**Data set on point defects in crystals that contain cadmium, with substitution energy and maximum gap near the Fermi level**

The table lists substitution energy and maximum gap near the Fermi level for 9 point defects in crystals that contain cadmium, all calculated with PBE in CP2K 2026.2.

| crystal | crystal structure | defect | substitution energy (eV) | max. gap near the Fermi level (eV) |
|---|---|---|---|---|
| ZrCd2O4 | spinel | Cl-doped, cell of 28 atoms | 2.16 | 1.697 |
| Lu2CdS4 | spinel | Bi-doped, cell of 28 atoms | 2.08 | 1.391 |
| Cd4TeSe3 | P3m1 | P-doped, +2.4% biaxial strain in the (0001) plane, cell of 32 atoms | 2.05 | 0.353 |
| In2CdO4 | spinel | Pb-doped, cell of 28 atoms | 1.68 | 0.435 |
| CdTe | Imm2 | Sb-doped, +1% biaxial strain in the (110) plane, cell of 32 atoms | 1.51 | 0.497 |
| AlInCdO4 | R3m | Si-doped, cell of 28 atoms | 1.40 | 0.772 |
| Zn2CdS3 | P3m1 | Al-doped, cell of 36 atoms | 0.60 | 1.109 |
| Zn2CdO3 | P3m1 | Sn-doped, cell of 24 atoms | 0.01 | 0.362 |
| CaCdF4 | P4/mmm | Y-doped, cell of 24 atoms | -5.52 | 4.057 |

The largest maximum gap near the Fermi level was found for Y-doped CaCdF4, at 4.057 eV. The smallest maximum gap near the Fermi level was that of P-doped Cd4TeSe3, at 0.353 eV. The data gave no sign of a clear link between maximum gap near the Fermi level and substitution energy.